The table lists band gaps for 8 crystals of space group Cm that contain sulfur, calculated with LDA in GPAW. Prior to these calculations, all structures had been relaxed with r2SCAN+D3(BJ). Mean atomic mass is given for reference and is fixed by the formula of each crystal.

| crystal | mean atomic mass (u) | band gap (eV) |
|---|---|---|
| TiWS4 | 60.0 | 0.00 |
| TaNbPdS6 | 63.6 | 0.00 |
| Hf4Te5S3 | 120.7 | 0.00 |
| Bi2Te2S | 141.0 | 0.18 |
| Ti2Sn3Se5S5 | 67.1 | 0.21 |
| In6Se5S | 93.0 | 0.23 |
| Ga6Se5S | 70.4 | 0.85 |
| Al6Se5S | 49.1 | 1.13 |

The band gap decreases steadily through the series Al6Se5S 1.13 eV, Ga6Se5S 0.85 eV, In6Se5S 0.23 eV, in which one element is replaced by the next heavier member of its group. Within this set, mean atomic mass does not follow band gap in any clear way.